Point defects in crystals that contain lead: distance to the site's neighbours, maximum gap near the Fermi level and change in volume per atom

Calculated values of distance to the site's neighbours, maximum gap near the Fermi level and change in volume per atom for 6 point defects in crystals that contain lead are collected in the table. The calculations used PW91 in SIESTA 5.4.2.

| crystal | crystal structure | defect | mean distance to neighbours (Å) | max. gap near the Fermi level (eV) | change in volume (%) |
|---|---|---|---|---|---|
| CdPb3S4 | Pmmm | 8.33% Sb | 2.858 | 0.303 | −0.16 |
| BaZr2PbO6 | Pmm2 | 8.33% F | 2.265 | 3.305 | 1.40 |
| ScNbPb2O6 | Amm2 | 8.33% N | 2.244 | 1.831 | 0.77 |
| ZrTiPb2O6 | Amm2 | 16.7% N | 2.162 | 1.662 | 2.31 |
| Si4PbC5 | I-4 | 5% N | 1.981 | 1.954 | −0.35 |
| ZnPbO2 | P4/nmm | 25% Al, +2% biaxial strain in the (001) plane | 1.918 | 0.453 | 0.49 |

The distance to the site's neighbours is largest for CdPb3S4 with 8.33% Sb (2.858 Å) and smallest for ZnPbO2 with 25% Al (1.918 Å). No clear link between the change in volume per atom and the distance to the site's neighbours can be seen here.